Calculated mean nearest-neighbour distance and formation energy for crystals of space group Amm2 that contain silicon

The following table contains calculated values: the mean nearest-neighbour distance and formation energy of 8 crystals of space group Amm2 that contain silicon, obtained with PBEsol in Quantum ESPRESSO.

\begin{tabular}{lrr}
\hline
crystal & mean nearest-neighbour distance (Å) & formation energy (eV/atom) \\
\hline
NiPd3Pt2Si3 & 2.4017 & -0.7104 \\
Nb2VRu3Si3 & 2.4740 & -0.6265 \\
Ti3Ta3Si4 & 2.4924 & -0.7933 \\
Ti3Nb3Si4 & 2.4972 & -0.8146 \\
TiTaSi4 & 2.5017 & -0.5205 \\
HfTi2NbSi8 & 2.5086 & -0.6252 \\
W2Si3Ge & 2.6066 & -0.3217 \\
Ti2Mo2Si5Ge3 & 2.6245 & -0.4438 \\
\hline
\end{tabular}

As the formation energy increases, the mean nearest-neighbour distance mostly increases too. An exception is NiPd3Pt2Si3. Its formation energy of −0.7104 eV/atom exceeds the −0.8146 eV/atom of Ti3Nb3Si4, but its mean nearest-neighbour distance, 2.4017 Å, is smaller than that of Ti3Nb3Si4, 2.4972 Å. The largest mean nearest-neighbour distance is found for Ti2Mo2Si5Ge3 and the smallest for NiPd3Pt2Si3.